# Table of band gaps for crystals that contain selenium

Using VASP 6.6.1 with r2SCAN0, we calculated the band gaps for 7 crystals that contain selenium. The table shows what came out. The calculations start from structures that had already been relaxed with r2SCAN+D3(BJ). The mean atomic mass in the table is not a result of the calculations. It follows directly from the formula.

```
crystal    structure  band gap (eV)  mean atomic mass (u)
GeSn2Se6       P-31m          1.956                 87.10
H5SeC9ClO        P-1          2.677                 14.33
GaInSe2           Cm          2.171                 85.62
Ga2Se5          C2/m          2.664                 76.33
Ga2Se2S3        C2/m          2.526                 56.22
InSe           P-6m2          1.915                 96.90
MoSe2       P6_3/mmc          2.062                 84.63
```

Of the crystals in the table, H5SeC9ClO has the largest band gap, at 2.677 eV, and InSe has the smallest band gap, at 1.915 eV. The band gap and the mean atomic mass mostly move in opposite directions here.

GaInSe2 and MoSe2 go against this. Although GaInSe2 has the larger band gap of the two, 2.171 eV against 2.062 eV, its mean atomic mass is higher, 85.62 u against 84.63 u. H5SeC9ClO (2.677 eV) and Ga2Se5 (2.664 eV) match closely in band gap. In mean atomic mass they are clearly apart, with 14.33 u and 76.33 u. The 3 crystals that contain gallium have a mean band gap of 2.454 eV, the others one of 2.152 eV.